Here are calculated values for 10 crystals that contain calcium, covering volume per atom, Poisson's ratio and Young's modulus, obtained with MACE-MPA-0 using MACE.

| crystal | structure | volume per atom (Å³) | Poisson's ratio | Young's modulus (GPa) |
|---|---|---|---|---|
| Ca2AlRuO6 | Fm-3m | 11.25 | 0.30 | 198.0 |
| CaMgSi2O6 | R-3 | 11.53 | 0.26 | 184.4 |
| Ca2AlSbO6 | Fm-3m | 11.64 | 0.25 | 244.1 |
| Ca10ZnCdO12 | C2/m | 13.73 | 0.26 | 151.9 |
| Ca2CrMoO8 | I-4m2 | 14.94 | 0.34 | 65.5 |
| CaC2 | I4/mmm | 16.36 | 0.35 | 58.3 |
| CaZn10Cd | P6/mmm | 17.40 | 0.35 | 49.1 |
| Ca3PN | Pm-3m | 21.31 | 0.22 | 116.9 |
| Ca6Ge2SO | C2/m | 24.86 | 0.30 | 54.4 |
| CsRbCa2Y2Te6 | Amm2 | 40.71 | 0.29 | 20.4 |

- Looking at the volume per atom, the extremes are CsRbCa2Y2Te6 at 40.71 Å³ and Ca2AlRuO6 at 11.25 Å³.
- Crystals with a higher Young's modulus tend to have a smaller volume per atom, though the trend is not strict.
- This does not hold for Ca3PN and CaC2: the Young's modulus of Ca3PN is higher (116.9 GPa compared with 58.3 GPa), but its volume per atom is larger, 21.31 Å³ against 16.36 Å³.
- For the 6 crystals that contain oxygen, the mean volume per atom is 14.66 Å³. The rest of the table averages 23.95 Å³.

Keep in mind that this kind of calculation says nothing about whether every one of these crystals can be made. Some are known only on paper.